Each of the 16 crystals of space group P-4m2 below is given with its formation energy, volume per atom and minimum direct gap. These were calculated with LDA in VASP 6.6.1. Densities from LDA are usually slightly too high. This is because its volumes are slightly smaller than measured.

| crystal | formation energy (eV/atom) | volume per atom (Å³) | minimum direct gap (eV) |
|---|---|---|---|
| In6AsP5 | −0.21 | 25.24 | 0.4 |
| Al2Ga4Sb3P3 | −0.23 | 23.72 | 0.3 |
| SiPbS4 | −0.26 | 22.39 | 0.5 |
| AlGaIn2As4 | −0.28 | 24.74 | 0.3 |
| ZnCdTe2 | −0.36 | 29.99 | 0.8 |
| Ga6AsP5 | −0.40 | 20.02 | 1.3 |
| Cd2TeSe | −0.43 | 30.14 | 0.4 |
| B2PN | −0.48 | 8.46 | 0.4 |
| SiGeS4 | −0.53 | 20.41 | 1.5 |
| MgHgSe2 | −0.70 | 26.72 | 0.5 |
| GaAlN2 | −1.26 | 10.69 | 3.0 |
| ZrSiO4 | −3.02 | 9.75 | 2.3 |
| LaTaO4 | −3.34 | 12.01 | 2.3 |
| ScTaO4 | −3.50 | 10.15 | 2.9 |
| HfTiO4 | −3.63 | 9.95 | 2.4 |
| Hf3TiO8 | −3.80 | 10.25 | 2.3 |

Crystals with a higher formation energy mostly have a smaller minimum direct gap. This does not hold for GaAlN2 and Hf3TiO8. GaAlN2 has the higher formation energy of the two, −1.26 eV/atom against −3.80 eV/atom. Its minimum direct gap of 3.0 eV is larger than the 2.3 eV of Hf3TiO8. Of these crystals, In6AsP5 has the highest formation energy, at −0.21 eV/atom. Hf3TiO8 has the lowest formation energy, at −3.80 eV/atom.